Worked example: mean nearest-neighbour distance, minimum direct gap and ionisation energy of sheets that contain chlorine

The table below lists the mean nearest-neighbour distance, minimum direct gap and ionisation energy of 11 sheets that contain chlorine, all calculated with PBE+D3(BJ) in the unnamed code.

<table>
<tr><th>crystal</th><th>form</th><th>mean nearest-neighbour distance (Å)</th><th>minimum direct gap (eV)</th><th>ionisation energy (eV)</th></tr>
<tr><td>Zr2TiSnN4Cl4</td><td>2 layers</td><td>2.20</td><td>1.3</td><td>6.61</td></tr>
<tr><td>PdPtCl4</td><td>2 layers</td><td>2.31</td><td>1.1</td><td>6.30</td></tr>
<tr><td>AlCl3</td><td>single layer</td><td>2.33</td><td>5.5</td><td>7.91</td></tr>
<tr><td>GaTeCl</td><td>single layer</td><td>2.35</td><td>2.4</td><td>6.50</td></tr>
<tr><td>NaNbCl6</td><td>single layer</td><td>2.42</td><td>2.3</td><td>7.66</td></tr>
<tr><td>Re3Se4Cl</td><td>single layer</td><td>2.48</td><td>1.3</td><td>6.30</td></tr>
<tr><td>MgCl2</td><td>4 layers</td><td>2.51</td><td>5.7</td><td>8.06</td></tr>
<tr><td>MgCdCl4</td><td>5 layers</td><td>2.54</td><td>4.0</td><td>7.86</td></tr>
<tr><td>LuYCl6</td><td>4 layers</td><td>2.60</td><td>4.8</td><td>8.13</td></tr>
<tr><td>CdCl2</td><td>4 layers</td><td>2.65</td><td>3.6</td><td>7.94</td></tr>
<tr><td>LiBiBr2Cl2</td><td>3 layers</td><td>2.68</td><td>2.9</td><td>6.77</td></tr>
</table>

As a general tendency, where the minimum direct gap is larger, the ionisation energy is higher too. Compare AlCl3 with LuYCl6. The minimum direct gap of AlCl3 is larger (5.5 eV against 4.8 eV), while its ionisation energy is lower (7.91 eV against 8.13 eV).